The table below lists the surface energy, band gap and work function of 9 films with (010) faces that contain gallium, calculated with PBEsol in VASP.

```
crystal          crystal structure    film  surface energy (J/m²)  band gap (eV)  work function (eV)
SrAl2Ga2(010)                 C2/m   4.4 Å                   0.91          0.000               3.847
GaInSb2(010)                    Cm   8.6 Å                   0.47          0.000               4.358
AlGaBP3(010)                  Imm2   5.4 Å                   1.06          0.000               5.298
GaIn2(010)                    Fmmm  11.9 Å                   0.47          0.000               3.975
Zr2GaBi(010)                  Amm2   3.9 Å                   1.55          0.000               4.044
Li2Ga(010)                    Cmcm   9.4 Å                   1.28          0.000               3.611
GaIn2Sb2As(010)               Imm2   6.6 Å                   0.53          0.000               4.640
Ga(010)                       Cmce  11.5 Å                   1.03          0.000               4.555
Al3Ga2(010)                   Immm   6.2 Å                   0.80          0.000               4.492
```

A mean surface energy of 0.49 J/m² is found for the 3 crystals that contain indium, compared with 1.10 J/m² for the rest of the table. Within this table, the work function and the surface energy show no clear relation to each other.